Computed volume per atom, density and Fermi velocity for crystals of two elements

Each of the 8 crystals of two elements below is given with its volume per atom, density and Fermi velocity. These were calculated with revPBE in SIESTA.

```
crystal            volume per atom (Å³)  density (g/cm³)  mean Fermi velocity (×10⁵ m/s)
PdPt (P4/mmm)                    15.612            16.03                           3.121
YHg (CsCl type)                  25.151             9.56                           3.488
TaC (WC type)                    11.718            13.67                           3.603
MoSi2 (fluorite)                 16.973             4.96                           3.986
CuW3 (Cu3Au type)                15.355            16.63                           6.058
WMo2 (Fmmm)                      16.126            12.90                           7.022
LiAg (CsCl type)                 16.726             5.70                           9.212
CdAg (WC type)                   20.115             9.09                          12.605
```

Most pairs of crystals follow one pattern. The one with the higher density has the smaller volume per atom. One exception is YHg against MoSi2. YHg has the higher density (9.56 g/cm³ against 4.96 g/cm³), but its volume per atom is larger: 25.151 Å³ against 16.973 Å³. The mean atomic mass of YHg is 144.75 u. That of MoSi2 is 50.71 u. This difference makes YHg denser, even with its larger volume per atom. Density is mean atomic mass over volume per atom. CuW3 has the highest density in the table, 16.63 g/cm³. MoSi2 has the lowest density, 4.96 g/cm³.